The densities of states near the Fermi level of 10 crystals that contain osmium are given below. These values come from calculations with PBE in SIESTA. All crystal structures had been optimized with PBEsol before the calculations. One column is not a calculated result. The mean atomic mass follows from the formula of each crystal.

| crystal | structure | DOS within 0.2 eV of the Fermi level (states/eV per atom) | mean atomic mass (u) |
|---|---|---|---|
| Os6GeAs | R-3m | 0.878 | 161.12 |
| FeOsBi2I2 | P2/m | 0.660 | 152.97 |
| OsMo | WC type | 0.828 | 143.09 |
| LuOs2Si2 | I4/mmm | 0.577 | 122.32 |
| Al2RhOs | Heusler | 0.307 | 86.78 |
| BaSrOsO4 | I4mm | 0.419 | 68.45 |
| SrCdOsO4 | I4mm | 0.377 | 64.89 |
| SrZnOsO4 | I4mm | 0.406 | 58.18 |
| SrMnOsO4 | I4mm | 0.388 | 56.68 |
| SrMgOsO4 | I4mm | 0.371 | 52.31 |

Compare any two crystals in the table. In most cases, the one with the higher density of states near the Fermi level also has the higher mean atomic mass. SrZnOsO4 and Al2RhOs run against this tendency. Although SrZnOsO4 has the higher density of states near the Fermi level (0.406 states/eV per atom, compared with 0.307 states/eV per atom for Al2RhOs), its mean atomic mass of 58.18 u is lower than the 86.78 u of Al2RhOs.